For 11 crystals of space group P2/m that contain antimony, the lattice parameter c and Poisson's ratio were computed with PET-OMat-S. The program used was UPET 0.3.1. The table summarises the results.

```
crystal	c (Å)	Poisson's ratio
SrZrZn4Sb4	7.77	0.38
SrYbMg4Sb4	8.18	0.30
GaAlSb2	7.68	0.26
MnCoSb4	6.52	0.26
BaCaMg4Sb4	8.24	0.24
FeRuSb4	6.58	0.24
BaSrMg4Sb4	8.29	0.24
SrCaMg4Sb4	8.18	0.23
CrMoSb4	6.91	0.23
SrEuMg4Sb4	8.22	0.22
CrCoSb4	6.61	0.19
```

Of the crystals in the table, SrZrZn4Sb4 has the highest Poisson's ratio, 0.38, and CrCoSb4 has the lowest, 0.19. For the crystals listed, lattice parameter c and Poisson's ratio appear to be unrelated.

Calculations of this kind do not tell us whether all of these crystals can actually be made. Some of them exist only on paper.